Calculated density and volume per atom: crystals with the rock-salt structure that contain nitrogen

The table below lists the density and volume per atom of 9 crystals with the rock-salt structure that contain nitrogen, calculated with RPBE in VASP 6.6.1. The mean atomic mass in the table is not a result of the calculations. It follows directly from the chemical formula.

| crystal | mean atomic mass (u) | density (g/cm³) | volume per atom (Å³) |
|---|---|---|---|
| LaN | 76.5 | 6.7 | 19.1 |
| InN | 64.4 | 8.0 | 13.4 |
| ZrN | 52.6 | 7.1 | 12.3 |
| HfN | 96.2 | 13.5 | 11.9 |
| ScN | 29.5 | 4.2 | 11.8 |
| NbN | 53.5 | 8.1 | 10.9 |
| TiN | 30.9 | 5.3 | 9.8 |
| CrN | 33.0 | 5.9 | 9.2 |
| AlN | 20.5 | 4.0 | 8.6 |

With 19.1 Å³, the volume per atom of LaN is the largest in this table. The volume per atom of AlN, 8.6 Å³, is the smallest. The volume per atom and the mean atomic mass tend to move together in this table, although not every pair of crystals follows the pattern. One exception is InN, whose volume per atom of 13.4 Å³ is larger than the 11.9 Å³ of HfN, whilst its mean atomic mass, 64.4 u, is lower than 96.2 u.